# Table of lattice parameter b, volume per atom, formation energy and density: crystals of space group P2_1 that contain antimony

The table below lists the lattice parameter b, volume per atom, formation energy and density of 10 crystals of space group P2_1 that contain antimony, all calculated with MACE-MPA-0 in MACE 0.3.16.

```
crystal      b (Å)  volume per atom (Å³)  formation energy (eV/atom)  density (g/cm³)
CsSbH2O4    6.9649                18.712                     -1.4535             3.56
CrAlCuSb    5.2074                16.348                      0.1493             6.71
RhIrSb2Se2  6.2546                20.383                     -0.5047             9.46
InCo2Sb     5.0122                15.815                      0.1330             9.30
Mn2AlSb     5.0004                15.185                     -0.0369             7.07
CrAlFeSb    4.9806                15.232                      0.1065             6.99
Fe2BSb      4.8796                13.904                      0.1728             7.29
InNi2Sb     5.2406                16.796                     -0.0357             8.75
CrAlCoSb    4.8878                14.825                      0.0296             7.27
MnCrAlSb    5.1111                15.709                      0.0736             6.76
```

As a rule of thumb for this set, the larger the volume per atom, the larger the lattice parameter b, with some exceptions. One exception is RhIrSb2Se2. Its volume per atom is larger than that of CsSbH2O4 (20.383 Å³ against 18.712 Å³), yet its lattice parameter b is smaller (6.2546 Å against 6.9649 Å). Of all entries, Fe2BSb has the smallest lattice parameter b and CsSbH2O4 the largest, at 4.8796 Å and 6.9649 Å respectively.